Below are the effective hole mass and band gap of 7 crystals of three elements. All values were calculated with r2SCAN using Quantum ESPRESSO. Before these calculations, we relaxed all structures with PBEsol.

```
crystal,structure,hole mass (mₑ),band gap (eV)
RbK5I6,C2/m,1.1,4.6
BaPO3,P2_1/c,3.0,5.8
ZnHgS2,P2,0.7,0.7
NaAg3I4,P-43m,0.6,2.2
HfZnN2,I4_1/amd,0.6,1.2
ZnCd2S3,P3m1,0.4,1.6
CsNaS,P4/nmm,1.3,3.1
```

At the top end of the band gap column is BaPO3 (5.8 eV), and at the bottom end is ZnHgS2 (0.7 eV). Where the effective hole mass is larger, the band gap is usually larger too.

Compare ZnHgS2 with ZnCd2S3. The effective hole mass is larger for ZnHgS2 (0.7 mₑ against 0.4 mₑ), but the band gap of ZnHgS2 is smaller (0.7 eV against 1.6 eV). The mean band gap is 1.2 eV among the 3 crystals that contain zinc and 3.9 eV among those that don't.